Crystals of the Cu3Au type: elastic constant C11, density of states near the Fermi level, maximum zone-centre phonon frequency without LO shift and elastic constant C44

I ran r2SCAN calculations in the unnamed code for 12 crystals of the Cu3Au type, and the table collects the resulting elastic constant C11, density of states near the Fermi level, maximum zone-centre phonon frequency without LO shift and elastic constant C44.

| crystal | C11 (GPa) | DOS within 0.2 eV of the Fermi level (states/eV per atom) | max. phonon at Γ, no LO shift (cm⁻¹) | C44 (GPa) |
|---|---|---|---|---|
| TaRh3 | 446.11 | 0.492 | 228.09 | 202.84 |
| Al3Rh | 225.74 | 0.280 | 379.35 | 65.77 |
| AlMo3 | 195.50 | 0.709 | 340.27 | 93.07 |
| Zn3Au | 146.83 | 0.236 | 177.64 | 24.76 |
| Ni3Pd | 288.74 | 1.261 | 271.15 | 112.35 |
| ScAl3 | 193.71 | 0.290 | 345.04 | 80.37 |
| VRh3 | 444.85 | 0.554 | 231.74 | 213.28 |
| AlPt3 | 350.42 | 0.651 | 213.74 | 121.57 |
| ThSn3 | 99.97 | 0.703 | 132.98 | 40.69 |
| NbRh3 | 430.43 | 0.526 | 217.93 | 192.61 |
| ThPt3 | 260.31 | 0.523 | 139.15 | 40.33 |
| LiAl3 | 136.81 | 0.292 | 376.90 | 45.71 |

TaRh3 has the highest elastic constant C11, at 446.11 GPa, while ThSn3 has the lowest, at 99.97 GPa. The elastic constant C44 and the elastic constant C11 broadly move together here. A higher elastic constant C44 usually means a higher elastic constant C11, though not in every case. The trend does not hold everywhere. ScAl3 has a higher elastic constant C44 than ThPt3 (80.37 GPa vs. 40.33 GPa), and still its elastic constant C11 (193.71 GPa) is lower than that of ThPt3 (260.31 GPa). Likewise, ThSn3 has a higher elastic constant C44 than Zn3Au (40.69 GPa and 24.76 GPa), while the elastic constant C11 of ThSn3, 99.97 GPa, is lower than the 146.83 GPa found for Zn3Au. The elastic constant C44 is almost identical for ThSn3 (40.69 GPa) and ThPt3 (40.33 GPa), while the elastic constant C11 is quite different: 99.97 GPa against 260.31 GPa.